Crystals that contain barium: minimum direct gap and effective electron mass

For 13 crystals that contain barium the table gives minimum direct gap and effective electron mass, each value calculated at the PBEsol level with VASP.

| crystal | structure | minimum direct gap (eV) | electron mass (mₑ) |
|---|---|---|---|
| BaTeF6 | Fdd2 | 5.2 | 3.419 |
| BaSrZrSnO6 | P4_2/m | 4.1 | 0.489 |
| BaCaZrHfO6 | I-4 | 3.9 | 0.936 |
| BaSrCl2F2 | R-3m | 3.8 | 1.035 |
| BaMgWMoO8 | I-4 | 3.2 | 1.570 |
| Ba3ZrSn2O9 | Cmmm | 2.5 | 0.307 |
| BaSr2Sn3O9 | P4/mmm | 1.9 | 0.186 |
| Ba2LiScO4 | P4/mmm | 1.9 | 0.506 |
| Ba2MgHgO4 | P4/mmm | 1.4 | 1.052 |
| Ba2HgO3 | C2/c | 1.3 | 0.480 |
| BaHfS3 | cubic perovskite | 0.9 | 0.209 |
| Ba6GeO8 | Fm-3m | 0.9 | 0.392 |
| BaYbMg4Bi4 | C2/m | 0.3 | 0.029 |

Looking across the table, a larger minimum direct gap tends to come with a larger effective electron mass. Compare BaSrZrSnO6 with Ba2MgHgO4. The minimum direct gap is larger for BaSrZrSnO6 (4.1 eV against 1.4 eV), but the effective electron mass of BaSrZrSnO6 is smaller (0.489 mₑ against 1.052 mₑ). We see the same kind of exception again with BaSr2Sn3O9 and Ba6GeO8. Here BaSr2Sn3O9 has the larger minimum direct gap, 1.9 eV against 0.9 eV for Ba6GeO8, so you might expect its effective electron mass to follow, but the effective electron mass of BaSr2Sn3O9 is smaller, at 0.186 mₑ compared with 0.392 mₑ. Of all the crystals here, the effective electron mass is largest for BaTeF6 (3.419 mₑ) and smallest for BaYbMg4Bi4 (0.029 mₑ).

Whether all of these crystals can be made is not something this kind of calculation shows, and some of them exist only on paper.